### Crystals of space group Pmm2 that contain gold: calculated density of states near the Fermi level, volume per atom and Fermi velocity

Each row of the table below is one of 11 crystals of space group Pmm2 that contain gold. The columns give the density of states near the Fermi level, volume per atom and Fermi velocity, which we calculated with PBE in VASP 6.6.1.

| crystal | DOS within 0.2 eV of the Fermi level (states/eV per atom) | volume per atom (Å³) | mean Fermi velocity (×10⁵ m/s) |
|---|---|---|---|
| MnNi2Au | 0.93 | 13.4 | 2.440 |
| MnCo2Au | 0.93 | 13.5 | 2.300 |
| ZnFeNiAu | 0.91 | 13.8 | 2.672 |
| MnFe2Au | 0.88 | 13.9 | 2.807 |
| CoCuAuPt | 0.92 | 14.3 | 2.805 |
| CuAuPtRu | 1.09 | 15.0 | 2.457 |
| MnAuIr2 | 0.95 | 15.2 | 2.745 |
| CoAgAu2 | 0.98 | 16.4 | 2.923 |
| Ag2AuRu | 0.73 | 16.7 | 3.569 |
| InAuPdPt | 0.29 | 17.2 | 8.303 |
| Mg2InAu | 0.33 | 21.1 | 9.947 |

The highest density of states near the Fermi level in the table belonged to CuAuPtRu, with 1.09 states/eV per atom, and the lowest to InAuPdPt, with 0.29 states/eV per atom. The density of states near the Fermi level and the Fermi velocity tended to move in opposite directions. Crystals whose density of states near the Fermi level was higher mostly had a Fermi velocity that was lower. The trend breaks for CoAgAu2 and ZnFeNiAu. Although the density of states near the Fermi level of CoAgAu2 is higher (0.98 states/eV per atom, compared with 0.91 states/eV per atom for ZnFeNiAu), the Fermi velocity of CoAgAu2 is higher (2.923 ×10⁵ m/s, compared with 2.672 ×10⁵ m/s).